# Table of density, transverse speed of sound and volume per atom for crystals that contain niobium

Each row gives one of 13 crystals that contain niobium, with the density, transverse speed of sound and volume per atom calculated with PET-OMAD-S in UPET 0.3.1.

```
crystal	structure	density (g/cm³)	transverse speed of sound (km/s)	volume per atom (Å³)
Ti3NbSi8	Pmm2	4.534	4.59	14.076
Zr2Nb2CN3	P4mm	7.740	4.32	11.325
HfNb2Si6	C222	6.625	4.07	14.838
TaNbRe2Si8	P-1	8.892	4.01	13.554
Ta3NbC4	I4/mmm	12.948	3.39	10.962
Nb6As5P	C2	7.868	3.15	16.936
HfNb2MoAs4	Pmm2	9.150	3.13	17.239
NbVC	P3m1	7.061	3.12	12.218
Ta2Nb4C3	C2/m	10.324	2.76	13.753
NbWO5	Pmc2_1	5.135	2.19	16.482
Ta3NbSe6	Pm	9.481	2.19	19.434
NbAg3Te2S2	Cmm2	5.362	1.55	28.485
NbAg3Se4	Imm2	5.936	1.22	25.610
```

Of the crystals listed, Ti3NbSi8 has the highest transverse speed of sound, at 4.59 km/s, and NbAg3Se4 the lowest, at 1.22 km/s. Crystals with a higher transverse speed of sound tend to have a smaller volume per atom, though not in every case. Compared with Ta3NbC4, Ti3NbSi8 has the higher transverse speed of sound (4.59 km/s against 3.39 km/s) and still the larger volume per atom (14.076 Å³ against 10.962 Å³).